Calculated density of states near the Fermi level and minimum optical phonon frequency: crystals of two elements

The density of states near the Fermi level and minimum optical phonon frequency in the following table are calculated values. They were obtained with SCAN in VASP 6.6.1 for 9 crystals of two elements.

| crystal | DOS within 0.2 eV of the Fermi level (states/eV per atom) | min. optical phonon at Γ (cm⁻¹) |
|---|---|---|
| VPd3 (Cu3Au type) | 1.161 | 130.72 |
| TaNb (P4/mmm) | 1.108 | 124.99 |
| TiAl (P4/mmm) | 0.770 | 241.89 |
| RuSi2 (fluorite) | 0.702 | 273.81 |
| AlAu (Fd-3m) | 0.536 | 47.43 |
| CoSi2 (fluorite) | 0.319 | 324.96 |
| Mg2Pb (antifluorite) | 0.094 | 174.20 |
| Mg2Sn (antifluorite) | 0.051 | 190.26 |
| GeSn (wurtzite) | 0.030 | 41.81 |

In this table, the minimum optical phonon frequency and the density of states near the Fermi level show no clear relation. The minimum optical phonon frequency ranges from 41.81 cm⁻¹ for GeSn to 324.96 cm⁻¹ for CoSi2.